The table lists the volume per atom and density of 19 crystals of space group P6/mmm, calculated with WC in SIESTA 5.4.2. The mean atomic mass given in the table is obtained from the formula, not from the calculations.

<table>
<tr><th>crystal</th><th>volume per atom (Å³)</th><th>mean atomic mass (u)</th><th>density (g/cm³)</th></tr>
<tr><td>WSe3</td><td>32.08</td><td>105.2</td><td>5.44</td></tr>
<tr><td>SrPd5</td><td>18.12</td><td>103.3</td><td>9.46</td></tr>
<tr><td>LaOs3Si2</td><td>16.79</td><td>127.6</td><td>12.62</td></tr>
<tr><td>ZrP2</td><td>16.23</td><td>51.1</td><td>5.22</td></tr>
<tr><td>YZn5</td><td>16.09</td><td>69.3</td><td>7.15</td></tr>
<tr><td>WO3</td><td>15.11</td><td>58.0</td><td>6.37</td></tr>
<tr><td>WSi2</td><td>13.96</td><td>80.0</td><td>9.51</td></tr>
<tr><td>MgCu2</td><td>13.91</td><td>50.5</td><td>6.02</td></tr>
<tr><td>Li2Pt</td><td>13.38</td><td>69.7</td><td>8.65</td></tr>
<tr><td>ZrCo6Ge6</td><td>12.96</td><td>67.7</td><td>8.68</td></tr>
<tr><td>Li4CuAsF3</td><td>12.39</td><td>24.8</td><td>3.32</td></tr>
<tr><td>YB2</td><td>11.89</td><td>36.8</td><td>5.15</td></tr>
<tr><td>ZrB2</td><td>10.13</td><td>37.6</td><td>6.16</td></tr>
<tr><td>ScB2</td><td>9.87</td><td>22.2</td><td>3.73</td></tr>
<tr><td>MgB2</td><td>9.68</td><td>15.3</td><td>2.63</td></tr>
<tr><td>ZrNbB4</td><td>9.62</td><td>37.9</td><td>6.54</td></tr>
<tr><td>HfTiB4</td><td>9.13</td><td>44.9</td><td>8.18</td></tr>
<tr><td>TiNbB4</td><td>8.82</td><td>30.7</td><td>5.78</td></tr>
<tr><td>TiB2</td><td>8.46</td><td>23.2</td><td>4.55</td></tr>
</table>

A higher mean atomic mass usually goes together with a larger volume per atom in this table. One exception is HfTiB4. Its mean atomic mass is higher than that of Li4CuAsF3 (44.9 u against 24.8 u), but its volume per atom, 9.13 Å³, is smaller than that of Li4CuAsF3, 12.39 Å³. Of the crystals in the table, 3 contain tungsten. Their mean volume per atom is 20.38 Å³, while that of the others is 12.34 Å³. For WSe3 and SrPd5, the mean atomic mass is nearly the same (105.2 u, 103.3 u), whereas the volume per atom is 32.08 Å³ for WSe3 and 18.12 Å³ for SrPd5.